Films that contain nitrogen: minimum direct gap, electron affinity and ionisation energy

Below are minimum direct gap, electron affinity and ionisation energy of 6 films that contain nitrogen, calculated with LDA using GPAW 26.7.0 with local orbitals. Geometries come from an earlier relaxation with PBEsol.

| crystal | film | minimum direct gap (eV) | electron affinity (eV) | ionisation energy (eV) |
|---|---|---|---|---|
| Si15P2N18(0001) | 7 Å, P at the surface | 1.63 | 4.50 | 5.829 |
| Si15As2N18(0001) | 7 Å, As at the surface | 1.19 | 4.18 | 5.337 |
| Si3N4(0001) | 7 Å, N at the surface | 1.85 | 4.07 | 5.854 |
| Ga5Sb3AsN(100) | 8 Å, N at the surface | 0.79 | 4.06 | 4.837 |
| Sc2AlIn3N6(010) | 10 Å, N at the surface | 0.42 | 3.91 | 4.326 |
| Si15Sb2N18(0001) | 7 Å, Sb at the surface | 1.45 | 3.77 | 5.228 |

A larger electron affinity usually goes with a higher ionisation energy. One exception is Si15P2N18(0001). Its electron affinity is larger than that of Si3N4(0001) (4.50 eV vs 4.07 eV), but its ionisation energy is lower (5.829 eV vs 5.854 eV). Si15P2N18(0001) tops the table in electron affinity with 4.50 eV, while Si15Sb2N18(0001) sits at the bottom with 3.77 eV.